# Density of states near the Fermi level, volume per atom and density across a set of crystals that contain germanium

The workflow computed density of states near the Fermi level, volume per atom and density for 12 crystals that contain germanium. It used PBEsol as the method and Quantum ESPRESSO as the program. The results are collected in the following table. Mean atomic masses are taken from the chemical formulas. They are not outputs of the calculations.

```
crystal      structure  DOS within 0.2 eV of the Fermi level (states/eV per atom)  volume per atom (Å³)  mean atomic mass (u)  density (g/cm³)
Ir4SiGe           R-3m                                                        0.9                 15.09                 144.9             15.9
ZrNbSiGe          Pmmm                                                        0.5                 16.96                  71.2              7.0
Ti2Si3Ge            C2                                                        0.4                 14.20                  42.1              4.9
TiWGe            P-62m                                                        0.9                 15.40                 101.4             10.9
CoNi2AuGe4          Pm                                                        0.3                 14.13                  83.0              9.8
GeSnAs2          I-42d                                                        0.3                 23.95                  85.3              5.9
HfTiCu2Ge2        I4mm                                                        0.3                 14.93                  83.1              9.2
Ni3PdSi3Ge          Pm                                                        0.3                 12.85                  54.9              7.1
Cr3Ge            Pm-3n                                                        0.7                 11.60                  57.2              8.2
CuGeP2           I-42d                                                        0.5                 18.32                  49.5              4.5
Ni3Pt3Si2Ge      I-4m2                                                        0.3                 14.15                  98.9             11.6
Ge5C3             Pmm2                                                        0.1                 14.07                  49.9              5.9
```

In this table, a higher density tends to go with a higher mean atomic mass. The tendency has exceptions. The tendency does not hold for every pair. For Cr3Ge, the density is higher than for GeSnAs2 (8.2 g/cm³ and 5.9 g/cm³), but the mean atomic mass is lower (57.2 u and 85.3 u). Density is mean atomic mass over volume per atom. GeSnAs2 has the heavier atoms, so its lower density comes from its volume. Each atom of GeSnAs2 occupies 23.95 Å³ on average, and each atom of Cr3Ge occupies 11.60 Å³. For Ir4SiGe, the density is 15.9 g/cm³. No other crystal in the table reaches this value. At the other end, CuGeP2 has the lowest density, 4.5 g/cm³.